## Calculated maximum shift of a host atom, density of states near the Fermi level and outward shift of the neighbours of point defects in crystals that contain tantalum

For 9 point defects in crystals that contain tantalum, the maximum shift of a host atom, density of states near the Fermi level and outward shift of the neighbours were calculated with PBEsol using the unnamed plane-wave code. The results are tabulated below.

```
crystal	crystal structure	defect	max. shift of a host atom (Å)	DOS within 0.4 eV of the Fermi level (states/eV per atom)	mean outward shift of neighbours (Å)
BaSrTa2O6	P4/mmm	Ta vacancy, cell of 29 atoms	0.387	0.108	0.14
Ta3V3B4	P2/m	B vacancy (site 1 of 2), cell of 29 atoms	0.120	0.453	0.12
TaSn2	I4/mcm	Sn-on-Ta antisite, cell of 24 atoms	0.167	0.565	0.11
Hf5TaCN5	P3m1	N vacancy (site 3 of 5), cell of 35 atoms	0.073	0.291	0.05
Hf2Ta3C5	Immm	Ta vacancy (site 2 of 2), cell of 29 atoms	0.072	0.217	0.05
Zr2TaNb5N5	Pmm2	N vacancy (site 4 of 5), cell of 25 atoms	0.063	0.606	0.01
TaV4Mo	F-43m	Mo-on-Ta antisite, cell of 24 atoms	0.015	0.671	-0.01
Ta2NbAl12W	Pmmm	W-on-Ta antisite, cell of 32 atoms	0.028	0.295	-0.01
TiTaNb2C4	P2/m	Ti-on-Ta antisite, cell of 32 atoms	0.018	0.329	-0.01
```

The maximum shift of a host atom mostly rose with the outward shift of the neighbours across the table. Against this, the B vacancy in Ta3V3B4 had a larger outward shift of the neighbours than the Sn-on-Ta antisite in TaSn2 (0.12 Å and 0.11 Å), while its maximum shift of a host atom was smaller (0.120 Å and 0.167 Å). Across the table, the maximum shift of a host atom ranged from 0.015 Å for the Mo-on-Ta antisite in TaV4Mo to 0.387 Å for the Ta vacancy in BaSrTa2O6.